## Exercise: density and mean nearest-neighbour distance for crystals that contain ruthenium

The table holds calculated density and mean nearest-neighbour distance for 11 crystals that contain ruthenium. The method was SevenNet-l3i5, and the program was SevenNet. The mean atomic mass is not a calculated result. It follows from the formula.

```
crystal	density (g/cm³)	mean atomic mass (u)	mean nearest-neighbour distance (Å)
IrRu5 (R32)	13.749	116.26	2.67
CoRu2Sn (P4/mmm)	10.645	94.95	2.64
BaCuRuAs2 (I-4m2)	7.094	90.36	2.64
NbAlRu2 (Heusler)	8.941	80.51	2.69
MnCoRu2Ge2 (P3m1)	9.656	76.88	2.49
CoRuSi2Sb2 (R3m)	7.361	76.62	2.53
AlRuBi2O6 (C2/m)	8.755	64.20	1.98
Co3RuSi3Ge (R3)	7.613	54.34	2.33
Ba2TiRuO6 (P4/mmm)	6.516	51.96	2.18
BaCaRuO4 (I4mm)	5.606	48.92	2.16
Sr2NbRuO6 (P4/mmm)	5.862	46.52	2.15
```

Of all the crystals, IrRu5 has the highest density. It is 13.749 g/cm³. At the other end stands BaCaRuO4, with 5.606 g/cm³. Sort the crystals by density. The mean atomic mass then mostly grows as well. So a higher density tends to mean a higher mean atomic mass. The trend fails for AlRuBi2O6 and BaCuRuAs2. Their density values are 8.755 g/cm³ and 7.094 g/cm³. Their mean atomic mass values are 64.20 u and 90.36 u. The mean atomic mass of AlRuBi2O6 is lower, although its density is higher. Why is BaCuRuAs2 less dense than AlRuBi2O6, although its atoms are heavier? Its atoms take up more room: 21.150 Å³ per atom against 12.177 Å³. Density is the mean atomic mass divided by the volume per atom, so this explains the result. Split the table in two. The 3 crystals that contain barium have a mean density of 6.405 g/cm³. The rest have 9.073 g/cm³.